The table lists the bulk modulus and elastic constant C44 of 12 crystals with the cubic perovskite structure, which we calculate with PBEsol in Quantum ESPRESSO 7.5. The mean atomic mass does not come from the calculations. It follows from the formula.

| crystal | mean atomic mass (u) | bulk modulus (GPa) | C44 (GPa) |
|---|---|---|---|
| CsSnBr3 | 98.27 | 23 | 4.64 |
| CsCdBr3 | 97.01 | 30 | 10.82 |
| HfPbO3 | 86.74 | 177 | 71.38 |
| CsCdCl3 | 70.33 | 36 | 13.17 |
| HfSnO3 | 69.04 | 179 | 63.99 |
| CsCdF3 | 60.46 | 62 | 20.57 |
| BaRuO3 | 57.28 | 172 | 92.30 |
| BaMoO3 | 56.26 | 199 | 90.89 |
| ZrSnO3 | 51.59 | 171 | 57.77 |
| YCuO3 | 40.09 | 204 | 68.68 |
| MgTiO3 | 24.03 | 195 | 74.79 |
| KMgH3 | 13.29 | 37 | 39.23 |

The bulk modulus is highest for YCuO3, at 204 GPa, and lowest for CsSnBr3, at 23 GPa. In most cases a higher elastic constant C44 comes with a higher bulk modulus. A case that does not fit is the comparison of BaRuO3 (elastic constant C44 92.30 GPa, bulk modulus 172 GPa) with YCuO3 (elastic constant C44 68.68 GPa, bulk modulus 204 GPa), where the higher elastic constant C44 is accompanied by a lower bulk modulus. The 7 crystals that contain oxygen have a mean bulk modulus of 185 GPa, and the others have one of 38 GPa.